Maximum atomic spin moment, distance to the site's neighbours and change in volume per atom across a set of point defects in crystals that contain germanium

For 7 point defects in crystals that contain germanium we list here the maximum atomic spin moment, distance to the site's neighbours and change in volume per atom, which were obtained from calculations with r2SCAN, carried out in VASP.

```
crystal   crystal structure                      defect  max. spin moment of an atom (μB)  mean distance to neighbours (Å)  change in volume (%)
Ge3Sn3N8               R-3m  Cr-doped, cell of 28 atoms                               2.0                           1.9215                   0.1
Si5GeN8                  Pm                     6.25% C                               0.4                           1.8357                   1.3
RuGeS                Pmn2_1                      25% Mn                               3.1                           2.4448                   1.3
MnAlGe               P4/nmm                      25% Si                               2.5                           2.5916                  −1.6
Si3GeO8                Cmmm  Bi-doped, cell of 48 atoms                               0.2                           2.1050                   5.4
Si3Ge3N8                 Pm  Sb-doped, cell of 28 atoms                               0.2                           2.0275                   2.1
TiGeO4               I4_1/a   V-doped, cell of 24 atoms                               1.0                           2.0811                  −1.2
```

The change in volume per atom broadly moves against the maximum atomic spin moment, so that crystals whose maximum atomic spin moment is larger tend to have a change in volume per atom that is smaller. A departure from this tendency is seen for RuGeS with 25% Mn and V-doped TiGeO4. Of the two, RuGeS with 25% Mn has the larger maximum atomic spin moment, 3.1 μB compared with 1.0 μB, whereas its change in volume per atom, 1.3 %, is larger than the −1.2 % of V-doped TiGeO4. Among the 3 crystals that contain silicon, the change in volume per atom is 2.9 % on average, while the remaining crystals give a mean of −0.3 %.